## Results for the effective electron masses of crystals that contain aluminium

Calculations with PBEsol in SIESTA 5.4.2 gave the effective electron masses for 13 crystals that contain aluminium, which are tabulated below. All calculations used structures previously relaxed with PBE. The column for mean atomic mass followed from the composition alone and did not depend on the calculations.

\begin{tabular}{lrrr}
\hline
crystal & structure & electron mass (mₑ) & mean atomic mass (u) \\
\hline
AlIn5WO12 & P1 & 0.256 & 51.4 \\
AlInCdO4 & R3m & 0.198 & 45.5 \\
Y3Al3InSbN8 & Pm & 0.667 & 43.5 \\
Al3BiO6 & Cm & 1.195 & 38.6 \\
LuScAl2O6 & R3 & 3.106 & 37.0 \\
ScAlGaInO6 & R3 & 0.329 & 35.2 \\
Al3Ga4InO12 & R3 & 0.265 & 33.3 \\
CaAl2S4 & spinel & 0.493 & 31.8 \\
ScAlGa2O6 & R-3 & 0.338 & 30.7 \\
Al3InO6 & Pc & 0.324 & 29.2 \\
Al3InO6 & Cm & 0.325 & 29.2 \\
YAl3O6 & C2/m & 0.386 & 26.6 \\
ScAl2GaO6 & R3 & 0.421 & 26.5 \\
\hline
\end{tabular}

No clear relation between the effective electron mass and the mean atomic mass was found in this table. The calculations placed LuScAl2O6 at the top of the range in effective electron mass, with 3.106 mₑ, and AlInCdO4 at the bottom, with 0.198 mₑ.